Entries: 11 crystals of space group Pm-3m. Columns: formation energies, as calculated with LDA in GPAW. Only the mean atomic mass is not computed here. It is derived from the formula.

```
crystal     formation energy (eV/atom)  mean atomic mass (u)
LaBi3Se4                        -0.609                 135.2
HfTa3CN3                        -1.374                  96.9
LaY3Se4                         -1.922                  90.2
LaLu3N4                         -1.835                  90.0
YAg3C                            0.505                  84.9
RhRu3N                           0.153                  84.0
La3LuN4                         -1.560                  81.0
Ti4Fe8Sn3C                      -0.172                  62.9
TiIn3N4                         -0.293                  56.0
HfTi3CN3                        -1.853                  47.0
Ca3ZnO4                         -2.813                  31.2
```

The formation energy is highest for YAg3C and lowest for Ca3ZnO4, at 0.505 eV/atom and -2.813 eV/atom. In this set, the mean atomic mass does not follow the formation energy in any clear way. LaLu3N4 (formation energy -1.835 eV/atom, mean atomic mass 90.0 u) and HfTi3CN3 (formation energy -1.853 eV/atom, mean atomic mass 47.0 u) match in formation energy but not in mean atomic mass.